### Computed formation energy and effective electron mass for crystals of space group C2/m

Calculations with PBE in VASP provided the formation energy and effective electron mass of 12 crystals of space group C2/m, which are listed in the table below. The mean atomic mass follows from the chemical formula, so it does not depend on the calculations.

| crystal | mean atomic mass (u) | formation energy (eV/atom) | electron mass (mₑ) |
|---|---|---|---|
| Sr2TaInN4 | 66 | -0.630 | 0.32 |
| YSc6InN8 | 37 | -1.569 | 0.28 |
| Na5I2Cl3 | 48 | -1.616 | 0.35 |
| ZnAl2Ga2CdO8 | 36 | -1.965 | 0.26 |
| NaLaSn2O6 | 50 | -2.027 | 0.45 |
| ZnAl4CdO8 | 30 | -2.364 | 0.30 |
| KHf2BiO6 | 70 | -2.589 | 1.37 |
| ZrSi3O8 | 25 | -2.676 | 1.06 |
| TaNbAl2O8 | 38 | -2.836 | 0.87 |
| HfTiO4 | 48 | -3.294 | 3.17 |
| Lu2O3 | 80 | -3.483 | 0.39 |
| LaLuO3 | 72 | -3.490 | 1.32 |

The formation energy ranges from -3.490 eV/atom for LaLuO3 to -0.630 eV/atom for Sr2TaInN4. For most pairs of crystals, the one with the higher formation energy has the smaller effective electron mass. KHf2BiO6 and Lu2O3 run against this tendency. KHf2BiO6 has the higher formation energy of the two (-2.589 eV/atom and -3.483 eV/atom), while its effective electron mass is larger (1.37 mₑ and 0.39 mₑ). Likewise, Sr2TaInN4 has a higher formation energy than ZnAl2Ga2CdO8 (-0.630 eV/atom versus -1.965 eV/atom), while its effective electron mass is larger, at 0.32 mₑ against 0.26 mₑ. The mean formation energy is -2.747 eV/atom among the 9 crystals that contain oxygen and -1.272 eV/atom among the others.